Lattice parameter a, elastic constant C11, transverse speed of sound and elastic constant C44 for a set of crystals with the half-Heusler structure

PET-OMat-S calculations in UPET give the lattice parameter a, elastic constant C11, transverse speed of sound and elastic constant C44 of the 12 crystals with the half-Heusler structure listed here.

<table>
<tr><th>crystal</th><th>a (Å)</th><th>C11 (GPa)</th><th>transverse speed of sound (km/s)</th><th>C44 (GPa)</th></tr>
<tr><td>TiCoAs</td><td>5.61</td><td>255</td><td>3.44</td><td>84.88</td></tr>
<tr><td>CuPtIr</td><td>5.74</td><td>240</td><td>1.29</td><td>21.48</td></tr>
<tr><td>AlGaAu</td><td>6.11</td><td>93</td><td>1.27</td><td>21.73</td></tr>
<tr><td>ScPtSb</td><td>6.39</td><td>163</td><td>2.37</td><td>60.59</td></tr>
<tr><td>MgAgSn</td><td>6.56</td><td>68</td><td>1.63</td><td>19.50</td></tr>
<tr><td>ScNiSb</td><td>6.10</td><td>199</td><td>3.22</td><td>66.66</td></tr>
<tr><td>VNiSi</td><td>5.47</td><td>238</td><td>3.60</td><td>82.33</td></tr>
<tr><td>AlCuIr</td><td>5.69</td><td>161</td><td>0.56</td><td>5.02</td></tr>
<tr><td>GaCuSi</td><td>5.79</td><td>95</td><td>1.52</td><td>16.70</td></tr>
<tr><td>YbNiSb</td><td>6.27</td><td>188</td><td>2.54</td><td>55.83</td></tr>
<tr><td>LiMgSn</td><td>6.40</td><td>60</td><td>1.78</td><td>11.73</td></tr>
<tr><td>ScPdSb</td><td>6.38</td><td>152</td><td>2.66</td><td>59.27</td></tr>
</table>

VNiSi has the highest transverse speed of sound, 3.60 km/s, and AlCuIr the lowest, 0.56 km/s. The transverse speed of sound mostly rises with the elastic constant C44: a higher elastic constant C44 tends to mean a higher transverse speed of sound. Compare AlGaAu with LiMgSn: elastic constant C44 21.73 GPa against 11.73 GPa, transverse speed of sound 1.27 km/s against 1.78 km/s. The elastic constant C44 of AlGaAu is higher, and still its transverse speed of sound is lower. In the series ScNiSb 3.22 km/s, ScPdSb 2.66 km/s, ScPtSb 2.37 km/s, one element moves down its group and the transverse speed of sound falls at each step. The mean transverse speed of sound is 1.12 km/s among the 3 crystals that contain copper and 2.50 km/s among the rest.